Here we present distance to the site's neighbours, density of states near the Fermi level and change in volume per atom for 8 point defects in crystals that contain zirconium, all calculated with r2SCAN in VASP 6.6.1.

| crystal | crystal structure | defect | mean distance to neighbours (Å) | DOS within 0.4 eV of the Fermi level (states/eV per atom) | change in volume (%) |
|---|---|---|---|---|---|
| ZrTiSi2 | Pmc2_1 | 12.5% Nb | 2.7110 | 0.356 | -1.1 |
| Zr3TiN4 | P4/mmm | C-doped, cell of 32 atoms | 2.2406 | 0.358 | 0.6 |
| ZrReSi | P-62m | Sc-doped, cell of 27 atoms | 2.8665 | 0.313 | -0.1 |
| Zr5Pb3 | P6_3/mcm | Sn-doped, cell of 32 atoms | 3.1110 | 0.638 | -0.3 |
| ZrHfN | Pmn2_1 | Ta-doped, cell of 24 atoms | 2.2049 | 0.394 | -1.4 |
| ZrSi2 | Cmcm | Y-doped, cell of 30 atoms | 2.8760 | 0.196 | 1.6 |
| Zr6CN5 | C2/m | 20% As | 2.5861 | 0.278 | 11.4 |
| ZrTiCN | R3m | 14.3% Sn | 2.2605 | 0.286 | 2.0 |

The change in volume per atom and the density of states near the Fermi level broadly move in opposite directions: where the change in volume per atom is larger, the density of states near the Fermi level is mostly lower. For C-doped Zr3TiN4 and ZrTiSi2 with 12.5% Nb the pattern is reversed: C-doped Zr3TiN4 leads in change in volume per atom (0.6 % against -1.1 %), yet its density of states near the Fermi level is higher (0.358 states/eV per atom against 0.356 states/eV per atom). The density of states near the Fermi level ranges from 0.196 states/eV per atom for Y-doped ZrSi2 to 0.638 states/eV per atom for Sn-doped Zr5Pb3.